Crystals of three elements: effective hole mass and band gap

The table below lists effective hole mass and band gap for 14 crystals of three elements. All values are calculated, using PBE+D3 in GPAW. The structures were relaxed first, with PBE. These calculations used them as they were.

| crystal | hole mass (mₑ) | band gap (eV) |
|---|---|---|
| CsKTe3 (Cmc2_1) | 0.973 | 0.441 |
| Na2LiS3 (Amm2) | 0.930 | 0.604 |
| LiAsSe2 (Cc) | 0.665 | 0.692 |
| LiPSe2 (Cc) | 0.574 | 0.865 |
| Si5SnC6 (P3m1) | 0.617 | 0.927 |
| ZnHg2Se3 (C2) | 1.045 | 1.042 |
| Al7Sb4P3 (C2) | 0.289 | 1.197 |
| Al2AsP (Pm) | 0.286 | 1.333 |
| MgSiP2 (I-42d) | 0.331 | 1.407 |
| MgZnSe2 (P3m1) | 0.349 | 1.562 |
| ZnHg2S3 (C2) | 0.815 | 1.615 |
| AlGa5P6 (Cm) | 0.226 | 1.671 |
| SiGeS4 (P2_1) | 1.600 | 1.835 |
| SnC2O6 (C222) | 2.496 | 2.146 |

Sorting by band gap doesn't put the effective hole masses in any clear order. Of all these crystals, SnC2O6 has the largest band gap and CsKTe3 the smallest. The values are 2.146 eV and 0.441 eV.